## Calculated work function, mean nearest-neighbour distance and density of states near the Fermi level in films with (001) faces

Each row holds one of 12 films with (001) faces. The columns give work function, mean nearest-neighbour distance and density of states near the Fermi level. The values come from calculations with PBEsol in GPAW.

| crystal | crystal structure | film | work function (eV) | mean nearest-neighbour distance (Å) | DOS within 0.2 eV of the Fermi level (states/eV per atom) |
|---|---|---|---|---|---|
| PtMo(001) | Pmma | 19.7 Å | 5.24 | 2.71 | 0.8 |
| Pd(001) | fcc | 9.7 Å | 5.22 | 2.72 | 2.1 |
| CoNiSiGe(001) | P2_1 | 4.5 Å | 4.68 | 2.33 | 0.6 |
| WSi2(001) | – | 12 Å, Si at the surface | 4.51 | 2.56 | 0.5 |
| HfSi2(001) | Cmcm | 5.5 Å | 4.39 | 2.53 | 0.4 |
| HfTa2Ge6(001) | C222 | 20.5 Å | 4.32 | 2.67 | 0.5 |
| TiTa2Si6(001) | C222 | 13.1 Å | 4.19 | 2.56 | 0.6 |
| Al4Ga(001) | C2/m | 12.1 Å | 4.13 | 2.74 | 0.3 |
| WMo2(001) | I4/mmm | 18.8 Å | 3.99 | 2.68 | 0.8 |
| Nb2W4Mo3(001) | – | 14 Å, Nb at the surface | 3.97 | 2.71 | 0.9 |
| TiRuGe(001) | – | 12 Å, Ti at the surface | 3.92 | 2.58 | 0.5 |
| ZrNi(001) | Cmcm | 6.0 Å | 3.91 | 2.55 | 1.1 |

The mean nearest-neighbour distance ranges from 2.33 Å for CoNiSiGe(001) to 2.74 Å for Al4Ga(001). No clear link between the density of states near the Fermi level and the mean nearest-neighbour distance appears in these data.